**Results for crystals that contain gallium: elastic constant C11 and effective hole mass**

The table below lists the elastic constant C11 and effective hole mass of 9 crystals that contain gallium, which I calculated with PBE+D3(BJ) in the unnamed plane-wave code.

| crystal | structure | C11 (GPa) | hole mass (mₑ) |
|---|---|---|---|
| GaInSe2 | P-3m1 | 74.12 | 0.143 |
| GaInS2 | R3m | 89.31 | 0.306 |
| Ga3InSeS3 | P3m1 | 94.14 | 0.339 |
| Ga3InS4 | P3m1 | 99.46 | 0.377 |
| YGaN2 | P-4m2 | 218.88 | 1.449 |
| Ga2TeSe | P-6m2 | 80.25 | 0.145 |
| Ga2TeSe | P3m1 | 79.04 | 0.189 |
| GaInSe3 | R3m | 87.53 | 0.687 |
| Ga3InSe4 | P3m1 | 83.37 | 0.189 |

At one end of the range in elastic constant C11 stands YGaN2 with 218.88 GPa, at the other GaInSe2 with 74.12 GPa. If I compare two crystals from the table, the one with the larger effective hole mass more often than not has the higher elastic constant C11. Compare GaInSe3 and Ga3InSeS3. The effective hole mass is 0.687 mₑ for GaInSe3 and 0.339 mₑ for Ga3InSeS3, the elastic constant C11 87.53 GPa and 94.14 GPa. Here the crystal with the larger effective hole mass has the lower elastic constant C11, contrary to the trend. If I average the elastic constant C11 over the 6 crystals that contain selenium, I get 83.08 GPa. For the rest the mean is 135.88 GPa.